# Computed density of states near the Fermi level and maximum atomic spin moment for films with (11-20) faces

The table lists the density of states near the Fermi level and maximum atomic spin moment of 9 films with (11-20) faces. All values were calculated with LDA in CP2K. The crystal structures were relaxed beforehand with PBEsol.

```
crystal,crystal structure,film,DOS within 0.2 eV of the Fermi level (states/eV per atom),max. spin moment of an atom (μB)
Zr2Ti3V10C10(11-20),–,"7 Å, Zr at the surface",0.8,0.0
ZrCrCN(11-20),P3m1,9.1 Å,0.7,0.0
Ti3V10Mo2C10(11-20),–,"7 Å, Mo at the surface",0.8,0.3
CrMo3C2N2(11-20),P-3m1,4.2 Å,0.7,0.6
Ti3V10Cr2C10(11-20),–,"7 Å, Cr at the surface",0.7,1.0
KTiSe2(11-20),R3m,7.5 Å,0.4,1.2
CrSb(11-20),NiAs type,5.9 Å,0.6,3.8
Cr2SbTe(11-20),P-6m2,8.0 Å,0.6,3.8
ZnCrTe2(11-20),R-3m,5.9 Å,0.5,4.3
```

Averaged over the 5 crystals that contain carbon, the maximum atomic spin moment is 0.4 μB. For the others it is 3.3 μB. On the whole, the maximum atomic spin moment drops as the density of states near the Fermi level rises, though not in every case. Compare Ti3V10Mo2C10(11-20) and ZrCrCN(11-20). The density of states near the Fermi level is 0.8 states/eV per atom for Ti3V10Mo2C10(11-20) and 0.7 states/eV per atom for ZrCrCN(11-20), so Ti3V10Mo2C10(11-20) has the higher density of states near the Fermi level. Still, its maximum atomic spin moment of 0.3 μB is larger than the 0.0 μB of ZrCrCN(11-20).